**Computed formation energy and volume per atom for crystals that contain niobium**

Using the unnamed code at the r2SCAN level, we calculated the formation energy and volume per atom of 19 crystals that contain niobium. The table summarizes the results. These results say nothing about the synthesis of the crystals, and several of them exist only as computed structures.

```
crystal,formation energy (eV/atom),volume per atom (Å³)
TaNb3Cr8 (P3m1),0.14,13.8
Nb3AlRu8 (R3m),-0.03,15.3
TiNbAl12W2 (I4/mmm),-0.32,15.2
NbV2C3 (P-3m1),-0.58,9.7
Nb4SiC3 (P6_3/mmc),-0.66,12.6
Ta2NbRuN4 (Pmm2),-0.80,10.7
Hf5Nb2N7 (C2/m),-1.69,11.4
Hf3NbN4 (Pmmm),-1.71,11.4
NbPb2BiO6 (Amm2),-1.78,17.0
NbBi2O6 (Pbca),-1.80,13.7
NbW3O8 (Cm),-2.08,12.4
TaNbVWO8 (Imm2),-2.59,11.0
Nb2O5 (P2/m),-2.86,13.8
Sr3TaNb2O9 (P-3m1),-3.11,13.2
HfTiNbVO8 (Cm),-3.14,12.5
SrSc2NbO6 (R32),-3.14,12.7
Ba3Nb2O8 (R-3m),-3.16,17.4
Ca2Nb2O7 (C2/m),-3.17,16.0
Ba2Sr2HfTi2NbO12 (P-4m2),-3.39,13.2
```

The formation energy varies without a discernible dependence on the volume per atom. The mean volume per atom is 11.1 Å³ among the 3 crystals that contain vanadium and 13.7 Å³ among the others. The volume per atom of Nb4SiC3, 12.6 Å³, is close to that of NbW3O8, 12.4 Å³. Their formation energies, -0.66 eV/atom and -2.08 eV/atom, are not.